For 9 crystals that contain magnesium, the effective electron mass and band gap were calculated with PBE, using FLEUR. The results are gathered in the table below. Before these calculations, the structures had been relaxed with another method, PBEsol. The column with the mean atomic mass is not calculated. Its values follow from the formula of each crystal.

| crystal | mean atomic mass (u) | electron mass (mₑ) | band gap (eV) |
|---|---|---|---|
| SrMgSe2 (R-3m) | 67.47 | 0.41 | 2.28 |
| Mg2SeS (R-3m) | 39.91 | 0.31 | 2.00 |
| Mg3P2 (Pn-3m) | 26.97 | 0.31 | 1.09 |
| MgSnAs2 (I-42d) | 73.21 | 0.06 | 0.55 |
| MgS (rock salt) | 28.18 | 0.35 | 2.82 |
| Mg2Zn3CdO6 (R3) | 37.76 | 0.22 | 1.31 |
| MgF2 (Pa-3) | 20.77 | 0.50 | 7.05 |
| MgZn2CdSe2S2 (P2) | 61.19 | 0.15 | 1.63 |
| MgZnO2 (P-6m2) | 30.42 | 0.25 | 1.31 |

If we compare the band gap with the effective electron mass, we see a general tendency for a larger band gap to come with a larger effective electron mass. The tendency is not without exceptions. Compare MgZn2CdSe2S2 with Mg3P2: the band gap of MgZn2CdSe2S2, 1.63 eV, is larger than the 1.09 eV of Mg3P2, and yet the effective electron mass of MgZn2CdSe2S2, 0.15 mₑ, is smaller than that of Mg3P2, 0.31 mₑ. The effective electron mass ranges from 0.06 mₑ for MgSnAs2 to 0.50 mₑ for MgF2.